Data on crystals that contain beryllium: volume per atom, minimum optical phonon frequency and maximum zone-centre phonon frequency without LO shift

The table below lists the volume per atom, minimum optical phonon frequency and maximum zone-centre phonon frequency without LO shift of 9 crystals that contain beryllium, calculated with PET-OMAD-S+D3(BJ) in UPET.

```
crystal,structure,volume per atom (Å³),min. optical phonon at Γ (cm⁻¹),"max. phonon at Γ, no LO shift (cm⁻¹)"
BeO,P4_2/mnm,7.0,151.61,975.27
BeF2,Ibam,11.1,100.40,1065.76
Be2SeS,I-42d,15.0,153.54,643.87
ZnBeS2,Pmc2_1,16.1,76.43,600.01
Be2TeS,P-4m2,17.4,145.73,595.03
Zn2BeSeS2,I-4m2,17.9,68.49,559.03
Be3CdSe3S,R3m,18.2,78.19,546.96
MgBeHgS3,P3m1,19.8,35.86,613.89
BeSnAs2,I-42d,21.2,69.50,560.28
```

Where the minimum optical phonon frequency is higher, the volume per atom is in most cases smaller. This does not hold for Be2SeS and BeO. The minimum optical phonon frequency of Be2SeS is higher (153.54 cm⁻¹ against 151.61 cm⁻¹), while its volume per atom is larger (15.0 Å³ against 7.0 Å³). At 21.2 Å³, the volume per atom of BeSnAs2 is the largest in the table, while BeO has the smallest, 7.0 Å³. A mean volume per atom of 17.4 Å³ holds for the 6 crystals that contain sulfur, against 13.1 Å³ for all others. With almost equal minimum optical phonon frequency, 151.61 cm⁻¹ for BeO and 153.54 cm⁻¹ for Be2SeS, the two differ clearly in volume per atom: 7.0 Å³ against 15.0 Å³.

Calculations of this kind do not show whether all of these crystals can be made. Some of them exist only on paper.